For 11 point defects in crystals that contain oxygen, substitution energy and maximum gap near the Fermi level were calculated with PBEsol using VASP 6.6.1 and are tabulated below.

| crystal | crystal structure | defect | substitution energy (eV) | max. gap near the Fermi level (eV) |
|---|---|---|---|---|
| MgAl2O4 | Cmcm | H-doped, cell of 70 atoms | 7.5 | 4.2 |
| Y2Si2O7 | P2_1/m | S-doped, cell of 44 atoms | 3.8 | 4.7 |
| TiSiO4 | C2 | Nb-doped, cell of 36 atoms | 2.6 | 3.6 |
| Sn2SeO3 | R-3m | As-doped, cell of 24 atoms | 2.2 | 0.9 |
| TiO2 | P4_2/mnm | Si-doped, cell of 24 atoms | 1.5 | 1.8 |
| PbTiO3 | P4mm | Ga-doped, cell of 30 atoms | 1.0 | 1.1 |
| MgZnO2 | Amm2 | Ga-doped, cell of 24 atoms | 0.9 | 1.3 |
| KTaO3 | cubic perovskite | Nb-doped, cell of 40 atoms | 0.6 | 2.0 |
| KNbO3 | R3m | Ta-doped, cell of 45 atoms | −0.5 | 2.1 |
| Zn3CdSO3 | Pm | Ga-doped, +1.5% biaxial strain in the (001) plane, cell of 32 atoms | −0.9 | 0.2 |
| ScFeBi2O6 | R3 | Al-doped, cell of 40 atoms | −4.7 | 0.9 |

The maximum gap near the Fermi level is largest for S-doped Y2Si2O7 (4.7 eV) and smallest for Ga-doped Zn3CdSO3 (0.2 eV). In most cases a crystal with a larger maximum gap near the Fermi level also has a higher substitution energy. Ta-doped KNbO3 is an exception: its maximum gap near the Fermi level is larger than that of As-doped Sn2SeO3 (2.1 eV against 0.9 eV), yet its substitution energy is lower (−0.5 eV against 2.2 eV).

The defects are neutral, and their energies refer to atoms exchanged with the pure elements.